# The longitudinal speed of sound and elastic constant C13 of crystals that contain lutetium

This table brings together 15 crystals that contain lutetium and their longitudinal speed of sound and elastic constant C13. The numbers come from SevenNet-0 calculations run in SevenNet. The mean atomic mass is fixed by the formula, so it is not a calculated result like the rest.

| crystal | longitudinal speed of sound (km/s) | C13 (GPa) | mean atomic mass (u) |
|---|---|---|---|
| LuSc2AlO6 (R3) | 7.2 | 117 | 39 |
| LuSc2AlO6 (P-6m2) | 7.0 | 110 | 39 |
| LaLuAl2O6 (P4/mmm) | 6.8 | 124 | 46 |
| LuYSc2O6 (R3) | 6.3 | 63 | 45 |
| LuYV2O8 (I-4) | 6.1 | 99 | 41 |
| Lu2ScAlO6 (R3) | 6.0 | 98 | 52 |
| LuYO3 (R32) | 5.7 | 100 | 62 |
| Lu2YAlO6 (R-3) | 5.6 | 47 | 56 |
| LaLu2AlO6 (R3) | 5.5 | 99 | 61 |
| La3LuO6 (R-3) | 5.1 | 94 | 69 |
| LuYO3 (P3m1) | 5.1 | 106 | 62 |
| LuHS (P4/nmm) | 4.3 | 61 | 69 |
| LuAsS4 (I4_1/amd) | 3.8 | 39 | 63 |
| Lu5Sc3Te (P-62m) | 3.1 | 40 | 126 |
| LuGaIn2 (P4/mmm) | 2.8 | 50 | 119 |

Looking down the elastic constant C13 column, the largest value belongs to LaLuAl2O6 (124 GPa) and the smallest to LuAsS4 (39 GPa). A higher longitudinal speed of sound mostly goes with a higher elastic constant C13 here, although the trend is not strict.

Not all crystals follow this pattern. The longitudinal speed of sound is higher for LuYSc2O6 (6.3 km/s) than for LuYO3 (P3m1) (5.1 km/s), whereas the elastic constant C13 of LuYSc2O6 (63 GPa) is lower than that of LuYO3 (P3m1) (106 GPa). With longitudinal speed of sound values of 5.6 km/s and 5.5 km/s, Lu2YAlO6 and LaLu2AlO6 are hard to tell apart, but their elastic constant C13 of 47 GPa and 99 GPa sets them clearly apart. If we split the table, the 11 crystals that contain oxygen come to a mean elastic constant C13 of 96 GPa, against 48 GPa for all others.